The following table collects calculated values of the maximum gap near the Fermi level, change in volume per atom and distance to the site's neighbours for 9 point defects in crystals that contain cadmium. Each value was obtained with PBEsol, as implemented in VASP 6.6.1.

```json
[
  {"crystal": "MgZnCd3Te5", "crystal structure": "R3m", "defect": "Cl-doped, cell of 30 atoms", "max. gap near the Fermi level (eV)": 0.69, "change in volume (%)": 0.1, "mean distance to neighbours (Å)": 2.8020},
  {"crystal": "CdTe", "crystal structure": "wurtzite", "defect": "25% Al", "max. gap near the Fermi level (eV)": 0.27, "change in volume (%)": -2.0, "mean distance to neighbours (Å)": 2.7280},
  {"crystal": "Y2CdSe4", "crystal structure": "I4_1/amd", "defect": "S-doped, cell of 28 atoms", "max. gap near the Fermi level (eV)": 0.50, "change in volume (%)": -0.8, "mean distance to neighbours (Å)": 2.6890},
  {"crystal": "Mg6CdO7", "crystal structure": "R-3m", "defect": "4.76% Cl", "max. gap near the Fermi level (eV)": 2.12, "change in volume (%)": 5.0, "mean distance to neighbours (Å)": 2.3924},
  {"crystal": "MgZnCdO3", "crystal structure": "P2_1/m", "defect": "Au-doped, cell of 24 atoms", "max. gap near the Fermi level (eV)": 0.26, "change in volume (%)": 0.3, "mean distance to neighbours (Å)": 2.3653},
  {"crystal": "Zn3CdTe2Se2", "crystal structure": "Pm", "defect": "P-doped, cell of 32 atoms", "max. gap near the Fermi level (eV)": 0.68, "change in volume (%)": -1.2, "mean distance to neighbours (Å)": 2.3467},
  {"crystal": "CdS", "crystal structure": "zinc blende", "defect": "N-doped, cell of 32 atoms", "max. gap near the Fermi level (eV)": 0.88, "change in volume (%)": -2.9, "mean distance to neighbours (Å)": 2.1655},
  {"crystal": "Mg2Zn2CdO5", "crystal structure": "Cm", "defect": "16.7% Y", "max. gap near the Fermi level (eV)": 1.07, "change in volume (%)": 3.4, "mean distance to neighbours (Å)": 2.1340},
  {"crystal": "Zn3CdO4", "crystal structure": "Pm", "defect": "Ga-doped, cell of 32 atoms", "max. gap near the Fermi level (eV)": 0.22, "change in volume (%)": 0.3, "mean distance to neighbours (Å)": 1.8744}
]
```

The maximum gap near the Fermi level ranges from 0.22 eV for Ga-doped Zn3CdO4 to 2.12 eV for Mg6CdO7 with 4.76% Cl. No clear trend connects the maximum gap near the Fermi level with the change in volume per atom here. A mean maximum gap near the Fermi level of 1.04 eV is found for the 4 crystals that contain magnesium. The rest of the table gives a mean of 0.51 eV.